# Transverse speed of sound, Young's modulus and Poisson's ratio for crystals that contain antimony: calculated values

We computed transverse speed of sound, Young's modulus and Poisson's ratio with MACE-MPA-0 in MACE for 11 crystals that contain antimony, and the table gives the results.

| crystal | transverse speed of sound (km/s) | Young's modulus (GPa) | Poisson's ratio |
|---|---|---|---|
| Y2BiSbO7 (Imma) | 3.367 | 190.7 | 0.275 |
| GaAlSb2 (F-43m) | 2.331 | 66.1 | 0.286 |
| Ga3In2Sb5 (Imm2) | 2.025 | 57.2 | 0.290 |
| Al2GaInSbAs3 (Cm) | 2.421 | 70.1 | 0.301 |
| In3SbAs2 (Cm) | 1.841 | 48.1 | 0.325 |
| Na3SbO4 (P-43n) | 2.287 | 47.1 | 0.329 |
| SrCaCd4Sb4 (C2/m) | 1.516 | 35.8 | 0.346 |
| Ta5NbSb2 (P-4m2) | 2.403 | 217.5 | 0.356 |
| Nb2Cd3Sb4 (P-43m) | 1.592 | 43.1 | 0.374 |
| In4Au4Sn3Sb (Pm) | 1.201 | 37.5 | 0.397 |
| In2Au2SnSb (Amm2) | 1.001 | 26.5 | 0.427 |

There is a clear tendency in the table for a higher Young's modulus to come with a higher transverse speed of sound. The tendency does not hold for Ga3In2Sb5 compared with Na3SbO4. Although the Young's modulus of Ga3In2Sb5 is higher, at 57.2 GPa against 47.1 GPa, its transverse speed of sound of 2.025 km/s is lower than the 2.287 km/s of Na3SbO4. Of all entries, Ta5NbSb2 has the highest Young's modulus, at 217.5 GPa, and In2Au2SnSb the lowest, at 26.5 GPa.